For 13 crystals of space group Pmn2_1, the density of states near the Fermi level, volume per atom and band gap were calculated with r2SCAN using the unnamed code. The results are given below. The mean atomic mass is derived from the formula of each crystal and is not a calculated quantity.

```
crystal	mean atomic mass (u)	DOS within 0.2 eV of the Fermi level (states/eV per atom)	volume per atom (Å³)	band gap (eV)
ScNbB2	40	0.5	12.2	0.00
WMoC	97	0.5	12.4	0.00
FeCoB2	34	0.4	7.8	0.00
TiNiGe2	63	0.4	14.7	0.00
HfVB2	63	0.4	10.9	0.00
ZrTiSn2	94	0.4	21.6	0.00
TiNiSi2	41	0.3	12.8	0.00
NiPdSiGe	66	0.3	14.1	0.00
CoNiGe2	66	0.3	13.1	0.00
GaNiPdAs	77	0.3	14.9	0.00
HfPtSi2	107	0.3	15.4	0.00
HfNiSi2	73	0.3	13.9	0.00
GeSn2C	81	0.1	21.6	0.00
```

In most cases, a higher mean atomic mass goes with a larger volume per atom. The tendency does not hold for WMoC and TiNiGe2. The mean atomic mass of WMoC is higher, 97 u against 63 u, but its volume per atom, 12.4 Å³, is smaller than that of TiNiGe2, 14.7 Å³. Averaged over the 3 crystals that contain boron, the volume per atom is 10.3 Å³, against 15.5 Å³ for the rest.